## Results for crystals of space group I4_1/amd: density of states near the Fermi level and Fermi velocity

For 11 crystals of space group I4_1/amd, the density of states near the Fermi level and Fermi velocity were calculated with PBE using GPAW, and the results are collected in the table below. The mean atomic mass needs no calculation, since it follows from the formula alone.

<table>
<tr><th>crystal</th><th>mean atomic mass (u)</th><th>DOS within 0.2 eV of the Fermi level (states/eV per atom)</th><th>mean Fermi velocity (×10⁵ m/s)</th></tr>
<tr><td>PdPt</td><td>150.75</td><td>2.007</td><td>2.64</td></tr>
<tr><td>CuPt</td><td>129.31</td><td>0.792</td><td>2.86</td></tr>
<tr><td>CoCu</td><td>61.24</td><td>0.961</td><td>2.89</td></tr>
<tr><td>FeCu</td><td>59.70</td><td>0.854</td><td>3.21</td></tr>
<tr><td>Rb</td><td>85.47</td><td>0.883</td><td>6.27</td></tr>
<tr><td>LiAg</td><td>57.41</td><td>0.332</td><td>8.58</td></tr>
<tr><td>Sn</td><td>118.71</td><td>0.495</td><td>12.45</td></tr>
<tr><td>In</td><td>114.82</td><td>0.563</td><td>12.54</td></tr>
<tr><td>Si</td><td>28.09</td><td>0.365</td><td>12.55</td></tr>
<tr><td>Ge</td><td>72.63</td><td>0.408</td><td>13.20</td></tr>
<tr><td>Al</td><td>26.98</td><td>0.500</td><td>13.70</td></tr>
</table>

The Fermi velocity and the density of states near the Fermi level broadly move in opposite directions. A crystal with a higher Fermi velocity will usually have a lower density of states near the Fermi level, though not always. Compare Al with LiAg: Al has the higher Fermi velocity (13.70 ×10⁵ m/s against 8.58 ×10⁵ m/s) but the higher density of states near the Fermi level (0.500 states/eV per atom against 0.332 states/eV per atom). A further exception is Rb compared with CuPt: Rb has the higher Fermi velocity (6.27 ×10⁵ m/s against 2.86 ×10⁵ m/s), yet its density of states near the Fermi level is higher (0.883 states/eV per atom against 0.792 states/eV per atom).